### The substitution energy, change in volume per atom and distance to the site's neighbours of phosphorus-doped crystals

Below you will find 8 phosphorus-doped crystals, each with its substitution energy, change in volume per atom and distance to the site's neighbours. These numbers were calculated, not measured: the method is PBE, and the program is VASP 6.6.1.

```
crystal  crystal structure                     defect  substitution energy (eV)  change in volume (%)  mean distance to neighbours (Å)
Ca3SnO               Pm-3m  P-doped, cell of 35 atoms                     4.913                 4.922                           2.6305
TaNbO5                P2/m  P-doped, cell of 28 atoms                     6.780                 3.960                           2.2940
Hf3CN2               P-3m1  P-doped, cell of 24 atoms                     1.824                 3.598                           2.4384
Cd2SnO4               Imma  P-doped, cell of 28 atoms                     4.312                 3.409                           2.4810
ZnCdO2                 R3m  P-doped, cell of 28 atoms                     4.174                 3.272                           2.4175
TiAs              P6_3/mmc  P-doped, cell of 32 atoms                    -0.327                -0.638                           2.5630
PdAs2                 Pa-3  P-doped, cell of 24 atoms                    -0.004                -0.924                           2.4385
HgSe                P3_221  P-doped, cell of 24 atoms                     1.534                -5.320                           2.4508
```

As a general tendency, the substitution energy is higher where the change in volume per atom is larger. The trend is not followed by P-doped TiAs and P-doped HgSe. The change in volume per atom of P-doped TiAs is larger (-0.638 %, against -5.320 % for P-doped HgSe), while the substitution energy of P-doped TiAs, at -0.327 eV, is lower than the 1.534 eV of P-doped HgSe. The crystals that contain oxygen, 4 in all, have a mean substitution energy of 5.045 eV, while the other crystals have a mean of 0.757 eV. A quick note on the defects: they are neutral, and the energies refer to atoms exchanged with the pure elements.